## Density of states near the Fermi level and volume per atom of crystals that contain zirconium

Below are density of states near the Fermi level and volume per atom of 11 crystals that contain zirconium. All values were calculated with SCAN in VASP.

| crystal | structure | DOS within 0.2 eV of the Fermi level (states/eV per atom) | volume per atom (Å³) |
|---|---|---|---|
| ZrTi2N3 | P-3m1 | 0.4 | 10.3 |
| Zr2W3N5 | P-6m2 | 0.3 | 10.9 |
| BaSrZrNbO6 | F-43m | 0.2 | 14.1 |
| Ba2ZrNbO6 | Fm-3m | 0.2 | 14.4 |
| ZrTaVSi6 | P2 | 0.2 | 14.4 |
| ZrIr3 | Cu3Au type | 0.6 | 15.0 |
| Zr2Hf2O | P4/mmm | 0.7 | 18.1 |
| ZrW2 | cubic Laves | 0.4 | 18.2 |
| ZrHfSi2 | P4/mmm | 0.2 | 19.1 |
| ZrSi | rock salt | 0.2 | 19.6 |
| ZrAs | rock salt | 0.5 | 20.2 |

Here volume per atom says little about density of states near the Fermi level.